**Films with (11-20) faces, with calculated electron affinity and band gap**

Each row holds one of 9 films with (11-20) faces. The columns give the electron affinity and band gap, calculated with PBEsol+D3 in SIESTA.

| crystal | crystal structure | film | electron affinity (eV) | band gap (eV) |
|---|---|---|---|---|
| Zn3Te2Se(11-20) | P3m1 | 4.3 Å | 2.87 | 2.67 |
| LaAuO2(11-20) | R-3m | 7.8 Å | 1.43 | 2.58 |
| MgZnSe2(11-20) | R3m | 6.1 Å | 3.26 | 2.46 |
| CdS(11-20) | wurtzite | 6.2 Å | 3.73 | 2.25 |
| CdTe(11-20) | wurtzite | 6.9 Å | 3.28 | 2.09 |
| MgGeN2(11-20) | P3m1 | 8.0 Å | 4.02 | 0.73 |
| CdO(11-20) | wurtzite | 9.1 Å | 5.28 | 0.65 |
| GaInSb2(11-20) | P3m1 | 6.8 Å | 4.29 | 0.54 |
| InN(11-20) | wurtzite | 9.0 Å | 4.88 | 0.51 |

The band gap ranges from 0.51 eV for InN(11-20) to 2.67 eV for Zn3Te2Se(11-20). In most cases, the crystal with the larger band gap has the smaller electron affinity. Some pairs break this pattern. Zn3Te2Se(11-20) and LaAuO2(11-20) form an exception. The band gap of Zn3Te2Se(11-20) is 2.67 eV, against 2.58 eV for LaAuO2(11-20). The electron affinity of Zn3Te2Se(11-20) is 2.87 eV, which is larger than the 1.43 eV of LaAuO2(11-20).